The mean nearest-neighbour distance and minimum direct gap given here for 17 crystals of space group Pnma come from r2SCAN+D3(BJ) calculations in VASP. Mean atomic mass is derived from composition and is not a calculated result.

| crystal | mean atomic mass (u) | mean nearest-neighbour distance (Å) | minimum direct gap (eV) |
|---|---|---|---|
| H4CSN2 | 10 | 1.142 | 3.7 |
| CO2 | 15 | 1.167 | 7.3 |
| SeC2S2N2 | 28 | 1.463 | 2.6 |
| AsPO4 | 28 | 1.576 | 5.5 |
| MoF6 | 30 | 1.836 | 4.4 |
| MgGeO3 | 29 | 1.915 | 4.0 |
| HgO | 108 | 2.057 | 1.8 |
| As2S3 | 49 | 2.279 | 1.4 |
| HgS | 116 | 2.375 | 2.3 |
| As2Se3 | 77 | 2.424 | 1.0 |
| HgSe | 140 | 2.503 | 1.7 |
| BiIO | 117 | 2.508 | 2.5 |
| Sb2Se3 | 96 | 2.647 | 1.1 |
| BiSCl | 92 | 2.712 | 2.3 |
| BiSBr | 107 | 2.748 | 2.4 |
| BiSI | 123 | 2.799 | 2.1 |
| Sb2Te3 | 125 | 2.873 | 0.7 |

The largest minimum direct gap belongs to CO2 (7.3 eV), the smallest minimum direct gap to Sb2Te3 (0.7 eV). Mean nearest-neighbour distance and minimum direct gap tend to run opposite ways: a larger mean nearest-neighbour distance mostly means a smaller minimum direct gap. Against this, BiSBr has a larger mean nearest-neighbour distance than As2S3 (2.748 Å against 2.279 Å) but a larger minimum direct gap (2.4 eV against 1.4 eV). Mean minimum direct gap: 4.5 eV for the 3 crystals that contain carbon, 2.4 eV for the rest.